This table gives elastic constant C12, shear modulus, elastic constant C44 and minimum direct gap for 17 crystals that contain aluminium. The values are not measured. They were calculated with PBEsol, using VASP 6.6.1.

| crystal | C12 (GPa) | shear modulus (GPa) | C44 (GPa) | minimum direct gap (eV) |
|---|---|---|---|---|
| Al3Ga2Sb4As (R3m) | 35 | 31.30 | 27.40 | 0.24 |
| Zn2AlAuTe4 (I-42m) | 43 | 21.99 | 29.88 | 0.74 |
| AlGa2InP4 (P-4m2) | 32 | 44.68 | 57.30 | 1.35 |
| ScAl2InN4 (P4/mmm) | 61 | 152.29 | 185.93 | 0.92 |
| RbAlC2O6 (R-3) | 33 | 35.04 | 19.24 | 4.91 |
| AlBPN (R3m) | 80 | 116.36 | 81.32 | 1.56 |
| Mg2AlAgSe4 (I-42m) | 48 | 16.22 | 22.14 | 1.74 |
| Y2AlInN4 (P-4m2) | 144 | 43.77 | 44.49 | 0.88 |
| BaAl2Te4 (I422) | 16 | 15.92 | 19.01 | 1.65 |
| MgZrAl2O6 (P4/mmm) | 106 | 121.89 | 97.77 | 2.65 |
| Al4InN5 (R-3m) | 128 | 178.21 | 157.43 | 3.23 |
| AlAs (zinc blende) | 55 | 39.37 | 51.21 | 1.89 |
| Al4GaAs3N2 (I-4m2) | 61 | 51.00 | 57.18 | 0.98 |
| AlGa4Sb5 (R3m) | 32 | 30.71 | 27.20 | 0.16 |
| Sc2AlInN4 (R3m) | 128 | 134.78 | 121.04 | 1.53 |
| ScAl2BiO6 (R3) | 148 | 96.23 | 89.55 | 2.99 |
| YSc2AlN4 (I4/mmm) | 91 | 141.03 | 146.75 | 0.28 |

ScAl2InN4 has the highest elastic constant C44, 185.93 GPa. BaAl2Te4 has the lowest, 19.01 GPa. Crystals with a higher shear modulus mostly have a higher elastic constant C44 as well. This is a tendency, not a strict rule. Compare RbAlC2O6 and Zn2AlAuTe4. RbAlC2O6 has the higher shear modulus, 35.04 GPa against 21.99 GPa. Its elastic constant C44, however, is lower: 19.24 GPa against 29.88 GPa. If we take the 4 crystals that contain scandium, their average elastic constant C44 is 135.82 GPa. The remaining crystals average 53.20 GPa.